**A table of band gaps for crystals that contain potassium**

Collected here are the band gaps of 9 crystals that contain potassium, as obtained from vdW-DF-C09 calculations in SIESTA. Relaxed structures were taken from a prior step with PBEsol. The mean atomic mass in the table is not a result of the calculations but follows from the formula.

```
crystal     structure  band gap (eV)  mean atomic mass (u)
KNbO3             R-3           3.89                  36.0
KNbO3            C2/m           3.42                  36.0
KLaHfSnO6        P4mm           2.78                  57.1
KNaTa2O6         Amm2           2.08                  52.0
K2SnPbIBr5       Pmmm           0.64                  93.1
KLaTaFeO6       F-43m           0.00                  51.1
RbKCr2O3         R-3m           0.00                  39.5
KLiNb2S6          R32           0.00                  42.4
KLaTiNbO6       F-43m           0.00                  41.5
```

Within this set, the band gap and the mean atomic mass do not follow each other in any clear way.